For 14 crystals of space group Cm I calculated the band gap and volume per atom with WC, using SIESTA, and collected the results in the table below. Keep in mind that the mean atomic mass comes from the formula, not from the calculations.

<table>
<tr><th>crystal</th><th>band gap (eV)</th><th>volume per atom (Å³)</th><th>mean atomic mass (u)</th></tr>
<tr><td>Zr5HfC3N3</td><td>0.000</td><td>12.3</td><td>59.4</td></tr>
<tr><td>Mg3Zn3Cd2O8</td><td>0.625</td><td>13.0</td><td>38.9</td></tr>
<tr><td>Al3Ga3As2P4</td><td>1.306</td><td>21.4</td><td>47.0</td></tr>
<tr><td>TaNbBi2</td><td>0.000</td><td>22.8</td><td>173.0</td></tr>
<tr><td>AlGa4InAs5P</td><td>0.455</td><td>23.6</td><td>68.9</td></tr>
<tr><td>Al5InAs5P</td><td>1.431</td><td>23.7</td><td>54.6</td></tr>
<tr><td>Mg5SeS4</td><td>2.845</td><td>23.8</td><td>32.9</td></tr>
<tr><td>Al2Ga3InAs6</td><td>0.570</td><td>24.0</td><td>69.0</td></tr>
<tr><td>GaCd2CuSe4</td><td>0.000</td><td>25.5</td><td>84.2</td></tr>
<tr><td>Zn7Te5SeS</td><td>1.125</td><td>25.6</td><td>86.2</td></tr>
<tr><td>Al5Sb3AsP</td><td>0.782</td><td>26.2</td><td>60.6</td></tr>
<tr><td>SiGe4Sn3</td><td>0.000</td><td>27.3</td><td>84.3</td></tr>
<tr><td>GaIn5Sb4AsP</td><td>0.000</td><td>31.3</td><td>103.1</td></tr>
<tr><td>GeSn4Pb7</td><td>0.000</td><td>38.2</td><td>166.5</td></tr>
</table>

As a rough rule, crystals with a higher mean atomic mass here tend to have a smaller band gap, though not in every case. Compare Zn7Te5SeS with Zr5HfC3N3. Although Zn7Te5SeS has the higher mean atomic mass, 86.2 u against 59.4 u, its band gap of 1.125 eV is larger than that of Zr5HfC3N3, 0.000 eV. The 3 crystals that contain selenium have a mean band gap of 1.323 eV, and the rest have a mean of 0.470 eV. Not every crystal in this list can necessarily be made. Calculations of this kind cannot show that, and some of the entries exist only on paper.